For 13 crystals of space group P-3m1 that contain tantalum, the lattice parameter a, Fermi velocity and density of states near the Fermi level were computed at the r2SCAN level with the unnamed plane-wave code. The results are collected in the table.

| crystal | a (Å) | mean Fermi velocity (×10⁵ m/s) | DOS within 0.2 eV of the Fermi level (states/eV per atom) |
|---|---|---|---|
| ScTa | 3.054 | 2.274 | 1.1 |
| TaV | 2.912 | 2.499 | 1.5 |
| ZrTa | 3.000 | 2.789 | 1.6 |
| TiTa | 2.905 | 3.039 | 1.3 |
| HfTa | 3.027 | 3.153 | 1.4 |
| TiTaN2 | 2.924 | 3.500 | 0.5 |
| TaVC2 | 3.041 | 3.602 | 0.5 |
| TaMoC2 | 3.016 | 3.979 | 0.6 |
| TaWC2 | 3.001 | 4.751 | 0.4 |
| Ta2W | 4.579 | 4.760 | 0.9 |
| HfTaN2 | 2.999 | 5.032 | 0.4 |
| ZrTaN2 | 3.025 | 5.107 | 0.4 |
| TaMo2 | 4.493 | 7.355 | 0.5 |

The highest Fermi velocity in the table is found for TaMo2 (7.355 ×10⁵ m/s), the lowest for ScTa (2.274 ×10⁵ m/s). Where the Fermi velocity is higher, the density of states near the Fermi level is, as a rule, lower.

Against this trend, the density of states near the Fermi level of Ta2W (0.9 states/eV per atom) is higher than that of TiTaN2 (0.5 states/eV per atom), even though the Fermi velocity of Ta2W (4.760 ×10⁵ m/s) is higher than that of TiTaN2 (3.500 ×10⁵ m/s). A further exception is given by TaMo2 and TaWC2. The Fermi velocity of TaMo2 (7.355 ×10⁵ m/s) is higher than that of TaWC2 (4.751 ×10⁵ m/s), yet the density of states near the Fermi level of TaMo2 (0.5 states/eV per atom) is higher than that of TaWC2 (0.4 states/eV per atom). The Fermi velocity does not follow a single direction down the group in the series TiTaN2 3.500 ×10⁵ m/s, ZrTaN2 5.107 ×10⁵ m/s, HfTaN2 5.032 ×10⁵ m/s, where all other elements are kept the same. Although TaWC2 and Ta2W have almost equal Fermi velocities, 4.751 ×10⁵ m/s and 4.760 ×10⁵ m/s, their densities of states near the Fermi level are clearly different, at 0.4 states/eV per atom and 0.9 states/eV per atom.